Calculated maximum atomic spin moment, mean nearest-neighbour distance, density of states near the Fermi level and work function of films with (10-10) faces

The maximum atomic spin moment, mean nearest-neighbour distance, density of states near the Fermi level and work function reported here for 6 films with (10-10) faces are calculated values. I obtained them with PBEsol, as implemented in VASP 6.6.1, and list them in the table.

```
crystal           crystal structure                    film  max. spin moment of an atom (μB)  mean nearest-neighbour distance (Å)  DOS within 0.2 eV of the Fermi level (states/eV per atom)  work function (eV)
FePd(10-10)               NiAs type                   9.3 Å                             3.003                               2.5447                                                        0.8                4.90
CrSb(10-10)               NiAs type                  10.3 Å                             2.999                               2.6822                                                        0.5                4.86
Fe5Si2Ge3(10-10)                  –  7 Å, Si at the surface                             2.198                               2.3648                                                        0.8                4.73
Cr3NiSb4(10-10)               P-3m1                   6.8 Å                             3.130                               2.6040                                                        0.6                4.72
FeNi(10-10)                    R-3m                   3.6 Å                             2.849                               2.3789                                                        1.2                4.67
Fe5Ge3Pb2(10-10)                  –  7 Å, Pb at the surface                             2.116                               2.4463                                                        0.9                4.18
```

Of the crystals in the table, CrSb(10-10) has the largest mean nearest-neighbour distance, 2.6822 Å, and Fe5Si2Ge3(10-10) has the smallest, 2.3648 Å. As a rule, though not without exception, a crystal with a higher density of states near the Fermi level has a smaller mean nearest-neighbour distance here. An exception is Fe5Ge3Pb2(10-10): its density of states near the Fermi level of 0.9 states/eV per atom is higher than that of Fe5Si2Ge3(10-10) (0.8 states/eV per atom), but its mean nearest-neighbour distance is larger, 2.4463 Å compared with 2.3648 Å.